# Band gaps of crystals that contain magnesium: calculated values

For 14 crystals that contain magnesium, the band gaps were calculated with HSE06, using VASP 6.6.1, and are listed below. Structural relaxation was done in advance, with r2SCAN. The calculations do not determine the mean atomic mass, which the formula gives.

```
crystal	band gap (eV)	mean atomic mass (u)
MgSiAs2 (I-42d)	1.84	50.6
Mg3ZnO4 (P-43m)	4.45	25.3
Mg3Bi2 (P-3m1)	0.17	98.2
Mg2TeS (P3m1)	2.38	52.1
MgZnO2 (Pmmn)	4.20	30.4
MgSnS2 (Pmm2)	0.39	51.8
MgCdTe2 (I-42d)	2.37	98.0
MgCdO2 (P4/mmm)	1.88	42.2
Mg3Zn5O8 (Pm)	3.01	33.0
MgHg3Te4 (P-43m)	0.73	142.1
Ca3MgO4 (Pmmm)	5.62	26.1
MgHF (P4/nmm)	2.40	14.8
Mg4SiGe (P4/nmm)	0.53	33.0
MgZnSeS (R3m)	3.05	50.2
```

Ca3MgO4 shows the largest band gap in the table, 5.62 eV. The smallest band gap, 0.17 eV, belongs to Mg3Bi2. Ordering the crystals by mean atomic mass shows that the band gap is generally smaller where the mean atomic mass is higher. Mg2TeS and Mg4SiGe depart from this tendency. The mean atomic mass of Mg2TeS is higher (52.1 u against 33.0 u), but its band gap is larger (2.38 eV against 0.53 eV).